**Calculated net spin moments per atom of crystals of three elements**

PBE calculations in VASP 6.6.1 give the net spin moments per atom of the 19 crystals of three elements listed here. Relaxation of the structures was done separately, with PBEsol. The formula alone fixes the mean atomic mass, so it is not a result of the calculations.

```
crystal   structure  net moment per atom (μB)  mean atomic mass (u)
Mn3GaN        Pm-3m                      0.00                 49.71
NaVO2          C2/m                      0.00                 26.48
Mn2InAu      P4/mmm                      0.00                105.42
Al2Ni9Ge     P4/mmm                      0.00                 54.57
CeB3C3          R3m                      0.04                 29.80
Cd2Re2O7      Fd-3m                      0.10                 64.48
VMoSe4           Pc                      0.15                 77.13
TiVO4            Pc                      0.17                 27.13
Al2FeB6        C2/m                      0.22                 19.41
TiCo8Mo3      P-4m2                      0.34                 67.27
Cu2OF2     I4_1/amd                      0.39                 36.22
FePdPb4        I422                      0.40                165.18
LiCuO2         R-3m                      0.50                 25.62
BiFeO3         C2/m                      0.64                 62.56
YCo3Ni2        Cmmm                      0.80                 63.85
Fe2NiC           Cc                      0.88                 45.60
Co3Ni8Pt       C2/m                      0.88                 70.12
FeCo2Pt        Pmmm                      1.59                 92.20
InFe3Co4       Pmmm                      1.79                 64.76
```

- Here the mean atomic mass says little about the net spin moment per atom.
- For the 5 crystals that contain cobalt, the mean net spin moment per atom is 1.08 μB. For the rest it is 0.25 μB.
- The mean atomic mass hardly differs between Cd2Re2O7 (64.48 u) and InFe3Co4 (64.76 u), while the net spin moment per atom does (0.10 μB against 1.79 μB).